# Table of calculated minimum optical phonon frequency, effective electron mass, maximum zone-centre phonon frequency without LO shift and elastic constant C44 for crystals that contain nitrogen

The minimum optical phonon frequency, effective electron mass, maximum zone-centre phonon frequency without LO shift and elastic constant C44 reported here for 6 crystals that contain nitrogen are calculated values. They were obtained with VASP, using rev-vdW-DF2.

| crystal | min. optical phonon at Γ (cm⁻¹) | electron mass (mₑ) | max. phonon at Γ, no LO shift (cm⁻¹) | C44 (GPa) |
|---|---|---|---|---|
| GaN (P-6m2) | -83.3 | 0.17 | 710 | 15.35 |
| AlN (P-6m2) | -254.2 | 0.21 | 847 | 35.83 |
| B2SbN3 (P6_3/mcm) | -140.3 | 0.28 | 1150 | 18.37 |
| AlBAsN (R3m) | 154.4 | 0.35 | 843 | 71.66 |
| B3AsN2 (R32) | 20.5 | 0.89 | 1250 | 1.24 |
| B3SbN2 (R32) | -135.4 | 0.90 | 1286 | 0.48 |

The elastic constant C44 is highest for AlBAsN (71.66 GPa) and lowest for B3SbN2 (0.48 GPa). The elastic constants C44 and maximum zone-centre phonon frequencies without LO shift in the table are broadly anticorrelated: crystals with a higher elastic constant C44 mostly show a lower maximum zone-centre phonon frequency without LO shift. One deviation from the trend is found when AlN is compared with GaN: with a higher elastic constant C44 (35.83 GPa against 15.35 GPa), AlN nevertheless has a maximum zone-centre phonon frequency without LO shift that is higher (847 cm⁻¹ against 710 cm⁻¹). In the table of phonon frequencies, negative values denote imaginary frequencies, which indicate that the structure is not stable in this form.